### Crystals that contain cobalt, band gaps from calculation

Table contents: band gaps of 6 crystals that contain cobalt, from PBE calculations performed with FLEUR MaX-R8.1. Crystal structures were relaxed beforehand with rev-vdW-DF2. The mean atomic mass is not a calculated quantity. It follows directly from the chemical formula.

| crystal | mean atomic mass (u) | band gap (eV) |
|---|---|---|
| CoCl3 (P6_3/mcm) | 41.32 | 0.8 |
| CoBr2Cl (Cmcm) | 63.55 | 0.6 |
| CoBr2 (CdI2 type) | 72.91 | 0.3 |
| CoBr3 (P6_3/mcm) | 74.66 | 0.7 |
| CoAuSb4 (C2/m) | 123.82 | 0.0 |
| CoAuBi4 (C2/m) | 181.97 | 0.0 |

A higher mean atomic mass is mostly accompanied by a smaller band gap. CoBr3 deviates from this trend: its mean atomic mass (74.66 u) exceeds that of CoBr2Cl (63.55 u), yet its band gap (0.7 eV) is larger than that of CoBr2Cl (0.6 eV).